The volume per atom and density of 7 crystals that contain hydrogen follow. They were calculated with the unnamed plane-wave code, using PBEsol+D3(BJ). Unlike the other columns, the mean atomic mass follows from the formula.

```
crystal   structure  volume per atom (Å³)  mean atomic mass (u)  density (g/cm³)
LuH2       fluorite                  9.85                 59.00             9.95
HfH3     Cu3Au type                  6.94                 45.38            10.86
HfH3         I4/mmm                  6.62                 45.38            11.38
LaH3          Fm-3m                 10.06                 35.48             5.86
Ti2HC          R-3m                  9.36                 27.19             4.82
VH        rock salt                  7.15                 25.98             6.03
NaHF2          R-3m                 11.62                 15.50             2.21
```

As a rule, the volume per atom is smaller where the density is higher. The rule is not strict. Not every pair fits. For LuH2 the density is 9.95 g/cm³ and the volume per atom is 9.85 Å³. For Ti2HC they are 4.82 g/cm³ and 9.36 Å³. The volume per atom of LuH2 is larger, although its density is higher. LuH2 is denser than Ti2HC because its atoms are heavier on average. The mean atomic masses are 59.00 u and 27.19 u. This more than offsets the larger volume per atom of LuH2.